Calculated values of transverse speed of sound and Young's modulus: crystals of space group Pm-3m

The table lists the transverse speed of sound and Young's modulus of 11 crystals of space group Pm-3m, calculated with GFN1-xTB in tblite.

| crystal | transverse speed of sound (km/s) | Young's modulus (GPa) |
|---|---|---|
| ZrV3C4 | 4.346 | 305 |
| Ti4CN3 | 4.630 | 302 |
| V4CN3 | 3.706 | 226 |
| ScGa3N4 | 3.740 | 206 |
| Si4Ge3Sn | 2.909 | 111 |
| Al4AsP3 | 3.504 | 108 |
| Cu4Br3Cl | 2.000 | 62 |
| Cu3AgBr4 | 1.699 | 48 |
| CuAg3Br4 | 1.365 | 32 |
| Ag4Br3Cl | 1.263 | 27 |
| Ag4BrCl3 | 1.226 | 24 |

The transverse speed of sound is highest for Ti4CN3, at 4.630 km/s, and lowest for Ag4BrCl3, at 1.226 km/s. On the whole, the transverse speed of sound tends to be higher where the Young's modulus is higher. The tendency does not hold for ZrV3C4 and Ti4CN3. Although ZrV3C4 has a higher Young's modulus (305 GPa, against 302 GPa for Ti4CN3), its transverse speed of sound of 4.346 km/s is lower than the 4.630 km/s of Ti4CN3. Crystals that contain bromine, of which there are 5, have a mean transverse speed of sound of 1.511 km/s. The rest average 3.806 km/s.